For 16 films that contain arsenic I computed the band gap, surface energy and mean nearest-neighbour distance with PBE. The calculations were carried out in VASP 6.6.1, and the table summarizes the results.

| crystal | crystal structure | film | band gap (eV) | surface energy (J/m²) | mean nearest-neighbour distance (Å) |
|---|---|---|---|---|---|
| CoNiAs2(001) | Pnnm | 5.4 Å | 0.0 | 1.2 | 2.31 |
| In5Sb4As(100) | I-4m2 | 4.7 Å | 0.8 | 0.3 | 2.78 |
| Nb2AsP(010) | Imm2 | 6.9 Å | 0.0 | 2.4 | 2.51 |
| Ga2AsN(11-20) | P3m1 | 7.3 Å | 0.6 | 0.0 | 2.05 |
| GaInAsP(100) | Pmn2_1 | 8.3 Å | 1.2 | 0.5 | 2.44 |
| GaIn2Sb2As(100) | Imm2 | 8.9 Å | 0.7 | 0.3 | 2.62 |
| CoAs(010) | Pnma | 7.0 Å | 0.0 | 1.2 | 2.29 |
| Al3As2P(100) | I-4m2 | 10.0 Å | 0.8 | 0.8 | 2.41 |
| SrPtAs(11-20) | P6_3/mmc | 4.3 Å | 0.0 | 0.7 | 2.63 |
| GaAs(110) | zinc blende | 10.2 Å | 0.8 | 0.6 | 2.47 |
| AlNi2As(100) | Pmn2_1 | 3.5 Å | 0.0 | 1.3 | 2.30 |
| Ga3AsP2(11-20) | P3m1 | 3.9 Å | 1.8 | 0.5 | 2.33 |
| Ga5Sb3As2(11-20) | R3m | 8.5 Å | 0.7 | 0.4 | 2.58 |
| Ga2In3As2P3(100) | Imm2 | 6.2 Å | 0.4 | 0.6 | 2.51 |
| Ta2AsP(010) | Imm2 | 6.8 Å | 0.0 | 2.4 | 2.52 |
| GaIn4As5(100) | Imm2 | 4.3 Å | 1.5 | 0.4 | 2.56 |

- Of the crystals in the table, 8 contain gallium. Their surface energy averages 0.4 J/m², against 1.3 J/m² for all others.
- On the whole, the band gap falls as the surface energy rises: where the surface energy is higher, the band gap is mostly smaller.
- I find a departure from this tendency in GaInAsP(100) and Ga2AsN(11-20). The surface energy is 0.5 J/m² for GaInAsP(100) and 0.0 J/m² for Ga2AsN(11-20), so it is higher for GaInAsP(100), yet the band gap of GaInAsP(100), 1.2 eV, is larger than the 0.6 eV of Ga2AsN(11-20).